# Films with (11-20) faces that contain phosphorus: ionisation energy, band gap, mean nearest-neighbour distance and surface energy

We look at 9 films with (11-20) faces that contain phosphorus. Their ionisation energy, band gap, mean nearest-neighbour distance and surface energy were calculated with r2SCAN. The code was the unnamed code.

```
crystal,crystal structure,film,ionisation energy (eV),band gap (eV),mean nearest-neighbour distance (Å),surface energy (J/m²)
K4ZnP2(11-20),R-3m,11.2 Å,2.732,0.904,2.7657,0.335
BaAgP(11-20),P6_3/mmc,4.4 Å,3.178,0.995,2.6979,0.744
CsCd4P3(11-20),R-3m,4.3 Å,3.367,1.381,2.6407,0.394
Sc2BiP(11-20),P6_3/mmc,3.8 Å,5.609,0.892,2.6391,0.834
InP(11-20),wurtzite,8.4 Å,5.612,1.853,2.5181,0.638
AlGaSbP(11-20),R3m,6.3 Å,5.281,0.408,2.4263,0.655
Ga4SbAsP2(11-20),R3m,8.1 Å,5.195,1.236,2.3882,0.627
AlGa4P5(11-20),R3m,5.8 Å,5.719,0.730,2.3345,0.996
BP(11-20),wurtzite,4.7 Å,5.935,0.382,1.8985,1.842
```

Compare surface energy and band gap. In most cases, the crystal with the higher surface energy has the smaller band gap. Compare InP(11-20) with K4ZnP2(11-20). InP(11-20) has the higher surface energy: 0.638 J/m² against 0.335 J/m². Its band gap is larger, though: 1.853 eV against 0.904 eV. The largest band gap in the table belongs to InP(11-20). The smallest belongs to BP(11-20). Compare InP(11-20) and Ga4SbAsP2(11-20). The surface energy is almost equal (0.638 J/m², 0.627 J/m²). The band gap is not (1.853 eV, 1.236 eV).